**Table of bulk modulus and transverse speed of sound, crystals of space group Cmme**

Calculations with PET-OMat-S in UPET were carried out for 12 crystals of space group Cmme. The table gives the resulting bulk modulus and transverse speed of sound. The mean atomic mass listed in the table is not a calculated result. It follows directly from the chemical formula.

| crystal | mean atomic mass (u) | bulk modulus (GPa) | transverse speed of sound (km/s) |
|---|---|---|---|
| ScGeBiTe4 | 120 | 43.61 | 1.914 |
| LiSbSe2 | 72 | 46.64 | 2.229 |
| ScGeSbSe4 | 79 | 52.16 | 2.378 |
| HfCoPtSi2 | 98 | 183.30 | 2.671 |
| Al2CuRu | 55 | 158.93 | 2.913 |
| ScGeSbS4 | 53 | 62.09 | 2.940 |
| HfCoRuSi2 | 79 | 186.30 | 3.008 |
| HfCoNiSi2 | 70 | 178.83 | 3.039 |
| MnFeCo | 57 | 132.59 | 3.084 |
| Al2CoCu | 44 | 142.75 | 3.586 |
| WMoSi4 | 65 | 208.73 | 4.471 |
| VMoSi4 | 43 | 186.65 | 5.076 |

WMoSi4 shows the highest bulk modulus, 208.73 GPa, whereas ScGeBiTe4 shows the lowest, 43.61 GPa. There is a general tendency for the bulk modulus to be higher in crystals whose transverse speed of sound is higher.

Comparing MnFeCo with HfCoPtSi2 gives a counterexample. The transverse speed of sound is higher for MnFeCo (3.084 km/s against 2.671 km/s), while the bulk modulus is lower (132.59 GPa against 183.30 GPa). Taking the 3 crystals that contain germanium as a group gives a mean bulk modulus of 52.62 GPa, compared with 158.30 GPa for the rest of the table. Calculations of this kind do not establish whether all of these crystals can be made, and some of them exist only on paper.